Calculations with rev-vdW-DF2 in CP2K 2026.2 give the density, minimum direct gap and mean nearest-neighbour distance of the 9 crystals of space group F-43m shown in the table.

```
crystal      density (g/cm³)  minimum direct gap (eV)  mean nearest-neighbour distance (Å)
CsRbYTlCl6             3.345                     3.96                               2.9337
Li2CuSb                5.139                     0.70                               2.7546
CsRbScTlCl6            3.401                     3.30                               2.8179
HfSiO4                 3.251                     4.40                               1.6794
CsRbTlSbCl6            3.483                     1.35                               2.9696
CsRbTlBiCl6            3.755                     1.87                               3.0171
BaSrZrTiO6             5.603                     2.31                               2.1759
SnSiO4                 2.571                     2.72                               1.6685
KClO4                  2.190                     4.61                               1.7714
```

In most cases the density is lower where the minimum direct gap is larger. Although the minimum direct gap of CsRbYTlCl6 is larger than that of SnSiO4 (3.96 eV against 2.72 eV), its density is higher (3.345 g/cm³ against 2.571 g/cm³). The highest density, 5.603 g/cm³, belongs to BaSrZrTiO6, the lowest, 2.190 g/cm³, to KClO4.